The table lists 16 crystals that contain hydrogen. For each, it gives the transverse speed of sound and elastic constant C13. The values were calculated with PET-OMat-S in UPET.

| crystal | structure | transverse speed of sound (km/s) | C13 (GPa) |
|---|---|---|---|
| Ca2PH | P3m1 | 2.13 | 12.50 |
| Sr2PH | P3m1 | 1.98 | 14.12 |
| K2LiFeH6 | P4/mmm | 3.69 | 14.84 |
| K2FeAuH6 | P4/mmm | 2.37 | 16.59 |
| K2FeAgH6 | P4/mmm | 2.76 | 17.20 |
| SrAsH | R3m | 2.17 | 21.13 |
| Sr4Al3GaSi4H4 | P3m1 | 3.53 | 23.63 |
| LiIn2H6 | P321 | 1.57 | 24.25 |
| Li4InH4 | I4/m | 3.05 | 24.71 |
| LaNdH6 | R-3m | 2.31 | 25.24 |
| MgH2 | rutile | 4.85 | 29.67 |
| BaSiBH | P3m1 | 3.48 | 34.40 |
| ThV2H2 | P6/mmm | 2.37 | 52.78 |
| LaHS | P4/nmm | 2.86 | 53.26 |
| ZrH2 | I4/mmm | 2.06 | 109.34 |
| CrH2 | fluorite | 2.30 | 134.96 |

The highest transverse speed of sound belonged to MgH2. It came to 4.85 km/s. The lowest belonged to LiIn2H6, at 1.57 km/s. Elastic constant C13 and transverse speed of sound showed no clear relation in this table. LiIn2H6 and Li4InH4 had nearly the same elastic constant C13, 24.25 GPa and 24.71 GPa. Their transverse speed of sound differed clearly: 1.57 km/s against 3.05 km/s. These calculations did not show whether every crystal here can be made. Some exist only on paper.